Formation energy, volume per atom and minimum direct gap of crystals that contain lead

SIESTA was used with PBE to calculate formation energy, volume per atom and minimum direct gap. The calculations cover 20 crystals that contain lead. The table below gives the results.

| crystal | structure | formation energy (eV/atom) | volume per atom (Å³) | minimum direct gap (eV) |
|---|---|---|---|---|
| ZrTiPb2O6 | Amm2 | -2.530 | 14.1 | 2.3 |
| CaZr2PbO6 | Amm2 | -2.938 | 14.2 | 3.3 |
| CsPbI3 | P4/mbm | -1.296 | 51.1 | 1.6 |
| ScPb2BiO6 | Imm2 | -1.588 | 15.4 | 0.9 |
| HgPbS2 | P-4m2 | -0.447 | 31.2 | 1.1 |
| Hf2Pb3O7 | I4/mmm | -2.307 | 15.3 | 2.1 |
| Ca2PbF6 | P-3m1 | -3.554 | 15.4 | 5.0 |
| CsPbBr3 | Amm2 | -1.566 | 41.7 | 1.9 |
| HgPb3Te4 | R3m | -0.246 | 45.5 | 0.8 |
| CdPbSeS | P6_3mc | -0.533 | 30.1 | 1.3 |
| PtPb4O6 | R-3c | -0.922 | 17.1 | 0.3 |
| Pb2SeS | R-3m | -0.633 | 29.1 | 0.6 |
| Tl2SnPbI6 | P4/m | -0.809 | 46.5 | 1.1 |
| PbS2O5 | P2_1/c | -1.090 | 15.3 | 3.3 |
| ZrTiPb2O6 | R3m | -2.532 | 13.8 | 2.7 |
| Pb3TeSeS | Cm | -0.530 | 31.9 | 0.6 |
| TaAlPb2O6 | Amm2 | -2.336 | 12.6 | 1.5 |
| ScNbPb2O6 | P4/mmm | -2.407 | 13.7 | 1.4 |
| LaTaPb2O6 | Amm2 | -2.362 | 18.5 | 2.6 |
| BaHf2PbO6 | P4/mmm | -3.007 | 14.7 | 3.5 |

The minimum direct gap ranges from 0.3 eV for PtPb4O6 to 5.0 eV for Ca2PbF6. Crystals with a higher formation energy mostly have a smaller minimum direct gap.

The tendency does not hold for every pair. For PbS2O5, the formation energy is higher than for ScNbPb2O6 (-1.090 eV/atom and -2.407 eV/atom), but the minimum direct gap is larger (3.3 eV and 1.4 eV). The 3 crystals that contain selenium have a mean minimum direct gap of 0.8 eV. The other crystals have a mean minimum direct gap of 2.1 eV.